# Density of states near the Fermi level and lattice parameter c of crystals of space group Pmn2_1

Using r2SCAN as implemented in GPAW 26.7.0, the density of states near the Fermi level and lattice parameter c of 14 crystals of space group Pmn2_1 were calculated. The results are shown below.

```json
[
  {"crystal": "TiVNiGe", "DOS within 0.2 eV of the Fermi level (states/eV per atom)": 0.91, "c (Å)": 5.117},
  {"crystal": "VWN2", "DOS within 0.2 eV of the Fermi level (states/eV per atom)": 0.67, "c (Å)": 5.544},
  {"crystal": "NbBrN", "DOS within 0.2 eV of the Fermi level (states/eV per atom)": 0.41, "c (Å)": 4.982},
  {"crystal": "HfNiGe2", "DOS within 0.2 eV of the Fermi level (states/eV per atom)": 0.38, "c (Å)": 5.454},
  {"crystal": "TiPdSiGe", "DOS within 0.2 eV of the Fermi level (states/eV per atom)": 0.31, "c (Å)": 5.142},
  {"crystal": "CoNiGe2", "DOS within 0.2 eV of the Fermi level (states/eV per atom)": 0.30, "c (Å)": 5.910},
  {"crystal": "TiNiSiGe", "DOS within 0.2 eV of the Fermi level (states/eV per atom)": 0.28, "c (Å)": 5.046},
  {"crystal": "Ti2SiGe", "DOS within 0.2 eV of the Fermi level (states/eV per atom)": 0.28, "c (Å)": 5.052},
  {"crystal": "NiPtSi2", "DOS within 0.2 eV of the Fermi level (states/eV per atom)": 0.27, "c (Å)": 5.814},
  {"crystal": "Pt2SiSn", "DOS within 0.2 eV of the Fermi level (states/eV per atom)": 0.26, "c (Å)": 6.126},
  {"crystal": "CuAg2Sn", "DOS within 0.2 eV of the Fermi level (states/eV per atom)": 0.26, "c (Å)": 5.974},
  {"crystal": "Pt2SiGe", "DOS within 0.2 eV of the Fermi level (states/eV per atom)": 0.22, "c (Å)": 6.053},
  {"crystal": "CuAg2Sb", "DOS within 0.2 eV of the Fermi level (states/eV per atom)": 0.22, "c (Å)": 5.986},
  {"crystal": "PtIrGe2", "DOS within 0.2 eV of the Fermi level (states/eV per atom)": 0.14, "c (Å)": 6.231}
]
```

TiVNiGe shows the highest density of states near the Fermi level in the table (0.91 states/eV per atom), while the lowest belongs to PtIrGe2 (0.14 states/eV per atom). The density of states near the Fermi level and the lattice parameter c tend to move in opposite directions: a higher density of states near the Fermi level usually comes with a smaller lattice parameter c.

VWN2 goes against this trend. Its density of states near the Fermi level is higher than that of TiNiSiGe, 0.67 states/eV per atom against 0.28 states/eV per atom. Yet its lattice parameter c is larger, 5.544 Å against 5.046 Å. The tendency is broken again by HfNiGe2 and Ti2SiGe. With 0.38 states/eV per atom, the density of states near the Fermi level of HfNiGe2 is higher than the 0.28 states/eV per atom of Ti2SiGe, whereas its lattice parameter c is larger, at 5.454 Å compared with 5.052 Å. Averaged over the 4 crystals that contain platinum, the density of states near the Fermi level is 0.22 states/eV per atom, compared with 0.40 states/eV per atom for the rest. The calculations say nothing about whether all of these crystals can be made. A number of them are known only in theory.